The table below holds 9 crystals of space group P-3m1. Its columns give the density and volume per atom. The values come from calculations with RPBE in VASP 6.6.1. Mean atomic mass needs no calculation of the crystal. The formula fixes it.

\begin{tabular}{lrrr}
\hline
crystal & mean atomic mass (u) & density (g/cm³) & volume per atom (Å³) \\
\hline
MnFe2N2 & 38.93 & 6.87 & 9.41 \\
Co & 58.93 & 8.78 & 11.15 \\
Nb2N & 66.61 & 7.92 & 13.96 \\
NiPdIrWMo & 127.42 & 14.18 & 14.92 \\
La2O3 & 65.16 & 6.35 & 17.04 \\
SrMn2P2 & 51.89 & 4.52 & 19.07 \\
Mg3Sb2 & 63.29 & 3.84 & 27.34 \\
BaSn2 & 124.92 & 5.43 & 38.17 \\
InAgI2 & 119.12 & 5.13 & 38.53 \\
\hline
\end{tabular}

Crystals with a higher density mostly have a smaller volume per atom. This is a tendency, not a strict rule. Compare NiPdIrWMo with MnFe2N2. The density of NiPdIrWMo is higher, 14.18 g/cm³ against 6.87 g/cm³. But the volume per atom of NiPdIrWMo is larger, 14.92 Å³ against 9.41 Å³.

Why is NiPdIrWMo denser than MnFe2N2? Not because its atoms are packed closer, since they are not. The cause is mass: 127.42 u on average for NiPdIrWMo, 38.93 u for MnFe2N2. Density divides mean atomic mass by volume per atom. The larger mass wins. The range of the density runs from 3.84 g/cm³ for Mg3Sb2 to 14.18 g/cm³ for NiPdIrWMo.